This table covers 7 crystals that contain scandium. Its columns give the mean nearest-neighbour distance and density. The numbers come from SevenNet-l3i5 calculations run in SevenNet 0.13.0.

```
crystal    structure  mean nearest-neighbour distance (Å)  density (g/cm³)
ScInN2          R-3m                               2.3009            6.317
Ba2ScNbO6      Fm-3m                               2.2254            5.832
ScTaSiGe      Pmc2_1                               2.5790            7.954
ScNbSi4         Amm2                               2.5671            4.365
Y3Sc4N7           Cm                               2.2874            4.968
ScAl2GaN4         Cm                               1.9281            3.923
ScTaFe2      Heusler                               2.6647            9.622
```

A pattern appears when we sort by mean nearest-neighbour distance. As the mean nearest-neighbour distance becomes larger, the density mostly becomes higher. Some crystals may break the pattern. Here is one exception. The mean nearest-neighbour distance of ScNbSi4 is 2.5671 Å, and that of Ba2ScNbO6 is 2.2254 Å. So ScNbSi4 has the larger mean nearest-neighbour distance. But the density of ScNbSi4 is lower: 4.365 g/cm³, compared with 5.832 g/cm³ for Ba2ScNbO6.